A table of calculated Young's modulus, effective hole mass, effective electron mass and band gap for crystals that contain selenium

We calculated the Young's modulus, effective hole mass, effective electron mass and band gap of 16 crystals that contain selenium with PBEsol, using VASP, and collected the results in the table below.

| crystal | structure | Young's modulus (GPa) | hole mass (mₑ) | electron mass (mₑ) | band gap (eV) |
|---|---|---|---|---|---|
| Na2BeSnSe4 | I-42m | 18.9 | 0.945 | 0.2 | 0.296 |
| Zn3HgSe2S2 | P3m1 | 67.8 | 0.229 | 0.1 | 0.674 |
| Sr3MgSe4 | Pm-3m | 74.5 | 0.304 | 0.1 | 0.706 |
| Zn4Te3Se | Pm | 63.7 | 0.211 | 0.1 | 0.805 |
| In2CdSe4 | I-4 | 39.4 | 0.219 | 0.1 | 0.851 |
| Mg2GaCuSe4 | I-42m | 53.5 | 0.426 | 0.1 | 0.953 |
| AlAgTeSe | I2_12_12_1 | 46.8 | 0.306 | 0.1 | 0.959 |
| Na3PSe4 | P-42_1c | 25.1 | 0.730 | 0.5 | 0.968 |
| BeCd2Se3 | I-4m2 | 55.9 | 0.230 | 0.1 | 1.024 |
| MgZn3CdSe5 | Imm2 | 57.6 | 0.289 | 0.1 | 1.159 |
| Al2CdTe2Se2 | C2 | 46.6 | 0.311 | 0.2 | 1.519 |
| Zn3Be2Se4S | I-4m2 | 93.7 | 0.339 | 0.2 | 1.887 |
| CuAg2SeC3S2N3 | Cm | 25.2 | 0.627 | 0.5 | 1.917 |
| K3SeF | Pm-3m | 39.2 | 0.795 | 0.3 | 2.279 |
| Mg5Te4Se | I-4 | 33.2 | 0.439 | 0.2 | 2.285 |
| MgSe | zinc blende | 40.9 | 0.492 | 0.2 | 2.523 |

The highest Young's modulus in the table was found for Zn3Be2Se4S, at 93.7 GPa, and the lowest for Na2BeSnSe4, at 18.9 GPa. Across the table, the effective hole mass mostly decreased where the Young's modulus increased.

One deviation concerned Zn3Be2Se4S and In2CdSe4. Although Zn3Be2Se4S had the higher Young's modulus, with 93.7 GPa against 39.4 GPa, its effective hole mass (0.339 mₑ) was larger than that of In2CdSe4 (0.219 mₑ). Grouping the crystals showed a mean Young's modulus of 70.7 GPa for the 4 that contain zinc, against 41.6 GPa for all others.